Calculated elastic constant C44 and band gap of crystals that contain selenium

The table below lists the calculated elastic constant C44 and band gap of 7 crystals that contain selenium. All values were obtained with PBEsol in the unnamed code.

\begin{tabular}{lrrr}
\hline
crystal & structure & C44 (GPa) & band gap (eV) \\
\hline
Hg5Te2Se3 & R3m & 11.97 & 0.000 \\
Mg2SiGeSe6 & R3 & 22.58 & 0.271 \\
LiTa2AgSe6 & R3 & 15.46 & 0.474 \\
LiIn2AgSe4 & I-4 & 19.70 & 0.765 \\
Zn2CdSe3 & P6\_3mc & 18.40 & 0.766 \\
Al3AgAs2Se2 & P-4m2 & 29.07 & 1.004 \\
Al4CdAs4Se & R3m & 28.32 & 1.444 \\
\hline
\end{tabular}

The elastic constant C44 and the band gap tend to rise together: a higher elastic constant C44 usually comes with a larger band gap. An exception is found in Mg2SiGeSe6 and Zn2CdSe3. The elastic constant C44 is 22.58 GPa for Mg2SiGeSe6 and 18.40 GPa for Zn2CdSe3, so Mg2SiGeSe6 has the higher elastic constant C44, while its band gap, 0.271 eV, is smaller than that of Zn2CdSe3, 0.766 eV.